## Minimum direct gap, volume per atom and formation energy of crystals that contain sulfur

Below are 17 crystals that contain sulfur. The columns give their minimum direct gap, volume per atom and formation energy. These values come from rev-vdW-DF2 calculations in CP2K. The column for mean atomic mass needs no calculation. It follows directly from the formula.

\begin{tabular}{lrrrrr}
\hline
crystal & structure & minimum direct gap (eV) & volume per atom (Å³) & mean atomic mass (u) & formation energy (eV/atom) \\
\hline
Mg2Zn3SeS4 & R3m & 1.437 & 22.006 & 45 & -1.094 \\
LiGaSeS & I2\_12\_12\_1 & 2.302 & 21.932 & 47 & -1.022 \\
ZrPtSe2S2 & P2/m & 0.620 & 22.219 & 85 & -0.954 \\
Mo2SeS3 & P2\_1/m & 1.359 & 18.922 & 61 & -0.940 \\
W2SeS3 & P3m1 & 1.359 & 18.772 & 90 & -0.889 \\
W2MoSe3S3 & Cm & 1.543 & 19.634 & 89 & -0.796 \\
HfSn2Se3S3 & P3m1 & 0.826 & 24.498 & 83 & -0.739 \\
K2SnAs2S6 & P-3 & 1.371 & 25.976 & 49 & -0.724 \\
ZnS & NiAs type & 1.392 & 16.762 & 49 & -0.631 \\
Zn3TeSeS & Imm2 & 0.843 & 24.081 & 72 & -0.618 \\
Cd7Se5S2 & R3m & 0.382 & 28.512 & 89 & -0.617 \\
ZnSnS2 & P-6m2 & 0.667 & 27.709 & 62 & -0.556 \\
GaIn3Se2S2 & P3m1 & 0.215 & 27.374 & 80 & -0.553 \\
Sn2SeS & Amm2 & 0.594 & 26.805 & 87 & -0.516 \\
Tl2SnAs2S6 & P-3 & 0.967 & 26.179 & 79 & -0.412 \\
Sn2Se3S & Pm & 0.636 & 25.980 & 84 & -0.320 \\
CdSe4S & Pmn2\_1 & 0.446 & 32.022 & 77 & 0.026 \\
\hline
\end{tabular}

Of all crystals here, LiGaSeS has the largest minimum direct gap. Its value is 2.302 eV. The smallest minimum direct gap is that of GaIn3Se2S2, at 0.215 eV. The minimum direct gap mostly falls as the volume per atom grows. A few crystals may break this pattern. Tl2SnAs2S6 and ZrPtSe2S2 go against this tendency. Tl2SnAs2S6 has the larger volume per atom, 26.179 Å³ against 22.219 Å³. Yet its minimum direct gap is larger, 0.967 eV against 0.620 eV.